# Data for films with (11-20) faces: mean nearest-neighbour distance and surface energy

Below are 8 films with (11-20) faces with their mean nearest-neighbour distance and surface energy. All values are calculated, with PET-OMat-S in UPET 0.3.1.

```
crystal            crystal structure   film  mean nearest-neighbour distance (Å)  surface energy (J/m²)
GaInSe3(11-20)                   R3c  6.8 Å                                 2.48                  0.118
ZnCdSe2(11-20)                   R3m  4.1 Å                                 2.46                  0.198
Cd5SeS4(11-20)                   R3m  6.3 Å                                 2.52                  0.354
Al3GaSb3As(11-20)                R3m  4.3 Å                                 2.56                  0.435
Co2PBr(11-20)                  P-6m2  4.9 Å                                 2.22                  0.522
Si2GeSnC2(11-20)                P3m1  3.5 Å                                 1.94                  0.666
GaN(11-20)                      R-3m  6.3 Å                                 1.68                  1.398
NbN(11-20)                 NiAs type  4.5 Å                                 2.05                  2.211
```

No crystal here has a surface energy above that of NbN(11-20) (2.211 J/m²) or below that of GaInSe3(11-20) (0.118 J/m²). In most pairs of crystals, the one with the higher surface energy has the smaller mean nearest-neighbour distance. One deviation concerns Al3GaSb3As(11-20) and GaInSe3(11-20): with 0.435 J/m² against 0.118 J/m², Al3GaSb3As(11-20) has the higher surface energy, yet its mean nearest-neighbour distance, 2.56 Å, is larger than the 2.48 Å of GaInSe3(11-20). A mean surface energy of 0.223 J/m² is found for the 3 crystals that contain selenium, against 1.046 J/m² for the remaining ones.